## Table of minimum direct gap, ionisation energy and electron affinity: films with (0001) faces

The table below lists the minimum direct gap, ionisation energy and electron affinity of 8 films with (0001) faces, as calculated with LDA in SIESTA. The geometries were not relaxed with the method used here but beforehand with PBEsol.

| crystal | crystal structure | film | minimum direct gap (eV) | ionisation energy (eV) | electron affinity (eV) |
|---|---|---|---|---|---|
| InCu3O2(0001) | R-3m | 13.0 Å | 0.320 | 4.55 | 4.2 |
| Ge15As2N18(0001) | – | 8 Å, As at the surface | 0.943 | 5.66 | 4.9 |
| Si3N4(0001) | P6_3/m | 7.3 Å | 1.825 | 5.96 | 4.2 |
| MgGeO3(0001) | R-3 | 9.2 Å | 3.912 | 5.98 | 2.2 |
| GaInO3(0001) | R-3 | 14.1 Å | 1.768 | 6.55 | 4.8 |
| ScInO3(0001) | R-3 | 14.4 Å | 2.994 | 6.56 | 3.6 |
| TiZnO3(0001) | R-3 | 13.8 Å | 3.180 | 6.63 | 3.5 |
| SiO2(0001) | – | 13 Å, O at the surface | 3.861 | 8.70 | 4.9 |

By and large, ionisation energy and minimum direct gap rise together in this table, with a higher ionisation energy usually meaning a larger minimum direct gap. An exception is ScInO3(0001): its ionisation energy is higher than that of MgGeO3(0001) (6.56 eV against 5.98 eV), yet its minimum direct gap is smaller (2.994 eV against 3.912 eV).